### Table of band gaps for crystals of four elements

For 14 crystals of four elements, band gaps were computed at the HSE06@PBE level with GPAW, as listed below. Structures were relaxed beforehand with PBEsol. Unlike the other columns, mean atomic mass follows directly from the formula.

| crystal | structure | mean atomic mass (u) | band gap (eV) |
|---|---|---|---|
| Ba2CaB2O6 | C2/m | 39.3 | 6.007 |
| Sr2ZrHfO6 | Pmma | 54.1 | 5.675 |
| Cs2LiBiBr6 | Fm-3m | 96.1 | 3.669 |
| Ba2YTaF12 | C222 | 48.3 | 7.368 |
| Cs2Pb2Br5Cl | I4/mmm | 111.5 | 2.049 |
| LiH2BrO | Cmcm | 21.0 | 5.814 |
| CaMgCdSb2 | P3m1 | 84.1 | 1.174 |
| Cd2HgSe2S | Imm2 | 102.6 | 1.002 |
| RbY2AgF8 | P2_1/m | 43.6 | 4.891 |
| RbHSO4 | P2_1/c | 26.1 | 7.539 |
| Cd3TeSeS | Cm | 96.0 | 1.277 |
| Rb2KAu3Sb2 | R-3m | 130.6 | 1.534 |
| AgBiTeSe | R3m | 130.9 | 1.238 |
| Si2GeSnO8 | Immm | 31.3 | 4.404 |

As a rule, the entries with larger band gaps show lower mean atomic masses. The trend breaks for Cs2Pb2Br5Cl and CaMgCdSb2. Although the band gap of Cs2Pb2Br5Cl is larger, at 2.049 eV against 1.174 eV, its mean atomic mass of 111.5 u is higher than the 84.1 u of CaMgCdSb2.

The band gap ranges from 1.002 eV for Cd2HgSe2S to 7.539 eV for RbHSO4. 3 entries contain cadmium. Their band gap averages 1.151 eV, compared with 4.563 eV for the others.